# Calculated minimum direct gaps for crystals of three elements

The table lists minimum direct gaps for 11 crystals of three elements, calculated with PBE in CP2K 2026.2. Geometry relaxation was done separately, with PBEsol. Mean atomic mass needs no calculation. The formula fixes it.

```
crystal,mean atomic mass (u),minimum direct gap (eV)
Li2ZrN2 (P-3m1),26.62,2.40
ZrSi2O6 (C222),27.04,5.33
Si2GeC3 (P3m1),27.47,3.26
GePN3 (Amm2),29.12,1.13
Nb3Al3N8 (Pm),33.69,1.05
Mg2CdO3 (Immm),34.84,2.55
LiAgF2 (C2/m),38.20,3.19
LaAlO3 (Imma),42.78,3.78
RbNbO3 (Amm2),45.27,2.97
TaAlO4 (P-4m2),45.32,3.08
CsYO2 (P6_3/mmc),63.45,2.98
```

Of all entries, ZrSi2O6 reaches the largest minimum direct gap (5.33 eV), while Nb3Al3N8 has the smallest (1.05 eV). Minimum direct gap and mean atomic mass look unrelated across these entries. Averaged over the 3 crystals that contain nitrogen, the minimum direct gap is 1.53 eV. The remaining entries average 3.39 eV. Similar minimum direct gap does not mean similar mean atomic mass: RbNbO3 and CsYO2 have 2.97 eV and 2.98 eV, yet 45.27 u and 63.45 u.